**Crystals of two elements: calculated minimum direct gap and formation energy**

The minimum direct gap and formation energy given below for 11 crystals of two elements come from calculations with PBEsol in SIESTA 5.4.2. The mean atomic mass listed in the table is taken from the formula rather than from the calculations.

| crystal | structure | minimum direct gap (eV) | formation energy (eV/atom) | mean atomic mass (u) |
|---|---|---|---|---|
| SiO2 | I4_1/amd | 6.51 | -2.71 | 20.0 |
| Si3N4 | P31c | 4.55 | -1.38 | 20.0 |
| CaF2 | fluorite | 7.48 | -4.14 | 26.0 |
| Si4Ge | C2/m | 0.85 | 0.01 | 37.0 |
| ZnP2 | P4_12_12 | 1.49 | -0.17 | 42.4 |
| Y2O3 | R-3c | 4.54 | -3.72 | 45.2 |
| MgSe | wurtzite | 2.57 | -1.24 | 51.6 |
| Mg3Sb2 | Pn-3m | 0.32 | -0.21 | 63.3 |
| HfO2 | P4_2/mnm | 3.81 | -3.66 | 70.2 |
| Bi2O3 | P2_1/c | 2.18 | -1.21 | 93.2 |
| PtI2 | P2_1/c | 0.94 | -0.34 | 149.6 |

The formation energy tends to run against the minimum direct gap, being lower for most crystals whose minimum direct gap is larger. SiO2 and Y2O3 go against this tendency: with a minimum direct gap of 6.51 eV, SiO2 exceeds Y2O3 (4.54 eV) in this respect, yet its formation energy, -2.71 eV/atom, is higher than that of Y2O3, -3.72 eV/atom. A similar minimum direct gap, 4.55 eV for Si3N4 and 4.54 eV for Y2O3, does not mean a similar formation energy here: the values are -1.38 eV/atom and -3.72 eV/atom. Si4Ge stands out with the highest formation energy, 0.01 eV/atom, whereas the lowest value, -4.14 eV/atom, is found for CaF2. Taken as a group, the 4 crystals that contain oxygen average -2.83 eV/atom in formation energy, against -1.07 eV/atom for all other entries.